# Formation energies across crystals that contain gallium

I ran PBEsol calculations in VASP on 8 crystals that contain gallium, and the table below collects their formation energies. The column for mean atomic mass is derived from each formula, not computed.

| crystal | structure | mean atomic mass (u) | formation energy (eV/atom) |
|---|---|---|---|
| Ga3In5 | C2/m | 97.9 | 0.0497 |
| GaBAs2 | P3m1 | 57.6 | 0.0471 |
| YGaAg2H8 | I-4 | 31.9 | 0.0035 |
| Ga4SbAs2P | Pc | 72.7 | −0.2649 |
| Y2GaAs3 | P-6m2 | 78.7 | −0.8430 |
| Al3GaPN3 | Cm | 28.0 | −0.8865 |
| Al3Ga5N8 | P3m1 | 33.9 | −0.9552 |
| La3GaIn2Pt3 | Amm2 | 144.6 | −0.9929 |

I find no clear link between the mean atomic mass and the formation energy for these crystals. Of all entries, Ga3In5 shows the highest formation energy, 0.0497 eV/atom. At the other end is La3GaIn2Pt3, with −0.9929 eV/atom.